This table gives calculated values of the density of states near the Fermi level and work function for 20 films that contain gold. All values come from PBEsol calculations run in VASP.

```
crystal,crystal structure,film,DOS within 0.2 eV of the Fermi level (states/eV per atom),work function (eV)
Ag2Au3(001),Immm,21.5 Å,0.27,4.3
Au2SnTe3(100),Imm2,4.6 Å,0.32,4.8
Zn2AgAu(110),Heusler,6.6 Å,0.37,4.7
AuSn2(001),I4/mmm,12.9 Å,0.38,4.3
Ba2AuPtAs2(11-20),P-6m2,4.4 Å,0.38,3.3
CdAu(11-20),R-3m,10.5 Å,0.41,4.3
CoAu(111),–,"8 Å, Au at the surface",0.42,5.1
AgAuPdSn(100),Pmn2_1,7.0 Å,0.47,4.8
CuAuSn8(100),C222,12.9 Å,0.48,4.3
InAuPdSn(11-20),P3m1,8.4 Å,0.51,4.4
TlAuP2(11-20),R3m,8.1 Å,0.54,5.2
In2Ni2Au(11-20),P3m1,6.4 Å,0.59,4.6
In3Au2Sn(10-11),R-3m,4.0 Å,0.59,4.1
Ca3Ag2Au(001),–,"14 Å, Au at the surface",0.60,3.1
Y2AuHgPb2(110),–,"10 Å, Hg at the surface",0.67,4.3
NiAuSn(001),–,"12 Å, Sn at the surface",0.68,4.5
Au3SeS2(10-10),–,"10 Å, Se at the surface",0.81,5.4
LaAu(110),–,"10 Å, La at the surface",0.92,2.9
AuPd(10-10),R-3m,4.1 Å,1.05,5.4
Ni3AuPd2(100),–,"13 Å, Au at the surface",1.45,5.3
```

The density of states near the Fermi level is practically the same for In2Ni2Au(11-20) (0.59 states/eV per atom) and for Ca3Ag2Au(001) (0.60 states/eV per atom). Even so, the work function of In2Ni2Au(11-20) is 4.6 eV and that of Ca3Ag2Au(001) is 3.1 eV. In this table, the density of states near the Fermi level and the work function show no clear relation. Averaged over the 4 crystals that contain palladium, the work function comes to 5.0 eV. The other crystals average 4.3 eV.